**Computed maximum atomic spin moment and substitution energy of selected phosphorus-doped crystals**

The maximum atomic spin moment and substitution energy of 11 phosphorus-doped crystals were obtained from PBEsol calculations performed with Quantum ESPRESSO 7.5 and are collected in the table.

```
crystal,crystal structure,defect,max. spin moment of an atom (μB),substitution energy (eV)
ZnHgO2,P3m1,"P-doped, cell of 36 atoms",0.190,2.884
InAgO2,R-3m,"P-doped, cell of 28 atoms",0.201,4.432
NbSi2BiO8,I-4m2,"P-doped, cell of 36 atoms",0.243,6.470
SrTiO3,cubic perovskite,"P-doped, cell of 40 atoms",0.270,8.453
ScZnGaO4,R3m,"P-doped, cell of 28 atoms",0.282,6.600
HfTi3O8,C222,"P-doped, cell of 36 atoms",0.310,6.974
Si2N2O,Cmc2_1,"P-doped, cell of 30 atoms",0.317,6.588
TiSi3O8,Immm,"P-doped, cell of 36 atoms",0.319,8.833
Li3TaO4,C2/c,"P-doped, cell of 32 atoms",0.343,7.429
RbYSO,Pmm2,"P-doped, cell of 32 atoms",0.424,2.694
FeSb,Cmcm,"P-doped, cell of 32 atoms",1.614,-0.443
```

For the crystals listed, the maximum atomic spin moment does not follow the substitution energy in any evident way. Among the crystals listed, the substitution energy is highest for P-doped TiSi3O8, at 8.833 eV, and lowest for P-doped FeSb, at -0.443 eV. The mean substitution energy is 8.087 eV for the 3 crystals that contain titanium and 4.582 eV for those that do not. Only neutral defects are treated here, and the pure elements serve as the reservoir for exchanged atoms in the energies.